## Results for crystals of space group P-3m1: maximum zone-centre phonon frequency without LO shift, minimum optical phonon frequency and density of states near the Fermi level

Listed here are maximum zone-centre phonon frequency without LO shift, minimum optical phonon frequency and density of states near the Fermi level for 10 crystals of space group P-3m1. The values were obtained from calculations with r2SCAN+rVV10 in the unnamed code.

| crystal | max. phonon at Γ, no LO shift (cm⁻¹) | min. optical phonon at Γ (cm⁻¹) | DOS within 0.2 eV of the Fermi level (states/eV per atom) |
|---|---|---|---|
| In2Ge2Te5 | 192.04 | 26.8 | 0.22 |
| PtSnTe4 | 178.26 | 29.1 | 0.39 |
| Ti2CCl2 | 613.37 | 146.8 | 0.29 |
| NbSnS4 | 383.00 | 30.1 | 0.37 |
| In2Ge2S5 | 327.11 | 34.3 | 0.18 |
| TiAlMoC | 652.59 | 97.0 | 0.29 |
| Nb2SnS6 | 390.96 | 25.3 | 0.47 |
| Sr2Bi2Te5 | 139.37 | -37.1 | 0.96 |
| Ba2Bi2Te5 | 108.90 | -48.7 | 1.08 |
| Ga2CuS4 | 444.70 | 36.8 | 0.37 |

Where the density of states near the Fermi level is higher, the minimum optical phonon frequency is usually lower. An exception is seen for Ga2CuS4 and In2Ge2Te5: Ga2CuS4 has the higher density of states near the Fermi level of the two (0.37 states/eV per atom against 0.22 states/eV per atom), yet its minimum optical phonon frequency is higher (36.8 cm⁻¹ against 26.8 cm⁻¹).

The density of states near the Fermi level ranges from 0.18 states/eV per atom for In2Ge2S5 to 1.08 states/eV per atom for Ba2Bi2Te5. The mean density of states near the Fermi level is 0.66 states/eV per atom for the 4 crystals that contain tellurium and 0.33 states/eV per atom for all others. Imaginary phonon frequencies are listed as negative values in the table. Where such values occur, the structure is not stable in the given form.